# Crystals that contain indium: volume per atom, formation energy and band gap

The table below lists the volume per atom, formation energy and band gap of 8 crystals that contain indium, all calculated with LAK in VASP.

```json
[
  {"crystal": "In2SbAs", "structure": "Cm", "volume per atom (Å³)": 33.7, "formation energy (eV/atom)": -0.360, "band gap (eV)": 0.000},
  {"crystal": "In4SbAs2P", "structure": "Cm", "volume per atom (Å³)": 30.9, "formation energy (eV/atom)": -0.383, "band gap (eV)": 0.000},
  {"crystal": "Al2InN3", "structure": "P3m1", "volume per atom (Å³)": 12.3, "formation energy (eV/atom)": -0.985, "band gap (eV)": 1.841},
  {"crystal": "CuInS2", "structure": "P-4m2", "volume per atom (Å³)": 22.2, "formation energy (eV/atom)": -0.776, "band gap (eV)": 0.487},
  {"crystal": "InBiN2", "structure": "P4/mmm", "volume per atom (Å³)": 15.4, "formation energy (eV/atom)": 0.588, "band gap (eV)": 0.000},
  {"crystal": "GaIn2AsP2", "structure": "P3m1", "volume per atom (Å³)": 25.8, "formation energy (eV/atom)": -0.443, "band gap (eV)": 0.618},
  {"crystal": "YInH6O6", "structure": "P-6", "volume per atom (Å³)": 8.6, "formation energy (eV/atom)": -1.744, "band gap (eV)": 3.538},
  {"crystal": "In4As3P", "structure": "P-43m", "volume per atom (Å³)": 29.1, "formation energy (eV/atom)": -0.455, "band gap (eV)": 0.490}
]
```

By and large, the band gap falls as the formation energy rises. Crystals whose formation energy is higher tend to have a band gap that is smaller. Compare GaIn2AsP2 and CuInS2. Although GaIn2AsP2 has the higher formation energy (-0.443 eV/atom, with -0.776 eV/atom for CuInS2), its band gap is larger, at 0.618 eV against 0.487 eV. Taking only the 4 crystals that contain arsenic gives a mean band gap of 0.277 eV. The rest of the table gives 1.466 eV.